**Results for crystals of space group P-62m: electron–phonon coupling constant and volume per atom**

The electron–phonon coupling constant and volume per atom of 14 crystals of space group P-62m were obtained from r2SCAN calculations performed with the unnamed plane-wave code and are collected in the table.

```
crystal      electron–phonon coupling λ  volume per atom (Å³)
VN                                 0.20                   9.2
TaW2N3                             0.97                  10.4
Ta2NbN3                            0.13                  11.4
Ni2Ge                              0.24                  11.7
AlCu5                              0.20                  11.8
Pd2Si                              0.36                  14.1
TaMoSi                             0.29                  15.2
ScNiGe                             0.29                  15.3
NbMoSi                             0.32                  15.4
Ti2Ge                              0.23                  16.2
Zr3Al3Cu2Rh                        0.45                  16.8
Zr3Al3Cu2Pt                        0.26                  16.9
HfTiSi                             0.18                  17.1
Zr3Ti3SiGe2                        0.25                  17.9
```

The electron–phonon coupling constant ranges from 0.13 for Ta2NbN3 to 0.97 for TaW2N3. No clear relation between the volume per atom and the electron–phonon coupling constant is apparent in this table. Averaged over the 3 crystals that contain tantalum, the electron–phonon coupling constant is 0.46. For the remaining crystals, the average is 0.27.